### Band gap, density and mean nearest-neighbour distance of crystals that contain lutetium

Calculations with r2SCAN+rVV10 in the unnamed plane-wave code gave band gap, density and mean nearest-neighbour distance for 9 crystals that contain lutetium. The results are listed below. Unlike the other values, the mean atomic mass is fixed by the formula.

```
crystal,structure,band gap (eV),density (g/cm³),mean nearest-neighbour distance (Å),mean atomic mass (u)
LaLuGa2O6,I-42m,4.3,8.213,2.0353,55
LuNbO4,C2/m,3.7,6.258,1.9572,55
Lu2Ti2O7,Fd-3m,3.1,7.467,2.0036,51
LuAuO2,P6_3/mmc,2.7,10.873,2.0737,101
Ba3Lu2O6,I4/mmm,2.7,7.294,2.2564,78
LuYNi2Sb2,P-4m2,0.3,8.486,2.7022,104
LuNiSb,half-Heusler,0.3,9.914,2.6839,118
LuMnRh2,Heusler,0.0,11.279,2.7516,109
Lu2Bi2AsCl,P3m1,0.0,8.621,2.9311,146
```

The mean band gap is 3.3 eV for the 5 crystals that contain oxygen. It is 0.1 eV for the rest. A larger band gap mostly goes with a smaller mean nearest-neighbour distance. LaLuGa2O6 and LuNbO4 break the trend. The band gap is larger for LaLuGa2O6 (4.3 eV) than for LuNbO4 (3.7 eV). The mean nearest-neighbour distance is larger for LaLuGa2O6 (2.0353 Å) than for LuNbO4 (1.9572 Å).